Each row of the table corresponds to one of 14 films that contain phosphorus and gives its electron affinity and minimum direct gap. The values were calculated with HSE06 using the unnamed code. The calculations start from crystal structures that had previously been relaxed with PBEsol.

| crystal | crystal structure | film | electron affinity (eV) | minimum direct gap (eV) |
|---|---|---|---|---|
| Sr2ZnAsP(100) | Cmc2_1 | 8.4 Å | 2.228 | 1.186 |
| MgZn2P2(11-20) | – | 8 Å, Zn at the surface | 3.318 | 1.661 |
| Sr3P2(10-10) | P-3m1 | 8.8 Å | 3.351 | 0.306 |
| B2PN(11-20) | P3m1 | 8.6 Å | 3.481 | 1.677 |
| AlIn4Sb2P3(010) | Cm | 8.5 Å | 3.729 | 1.682 |
| In2AsP(11-20) | R3m | 10.6 Å | 3.880 | 1.567 |
| Al3In2P5(100) | Imm2 | 8.0 Å | 3.909 | 2.199 |
| Ga5AsP4(11-20) | R3m | 7.8 Å | 3.910 | 2.326 |
| Ga3InSb2AsP(010) | Cm | 10.5 Å | 3.915 | 1.437 |
| GaP(110) | zinc blende | 15.4 Å | 4.032 | 2.408 |
| Al2SbP(11-20) | R3m | 18.5 Å | 4.222 | 1.421 |
| In6PN5(10-10) | P31m | 16.4 Å | 4.419 | 1.010 |
| In2PN(110) | Pmc2_1 | 16.6 Å | 4.592 | 1.095 |
| AlP(110) | zinc blende | 9.7 Å | 4.603 | 1.952 |

No clear trend connects the minimum direct gap with the electron affinity here. The minimum direct gap ranges from 0.306 eV for Sr3P2(10-10) up to 2.408 eV for GaP(110).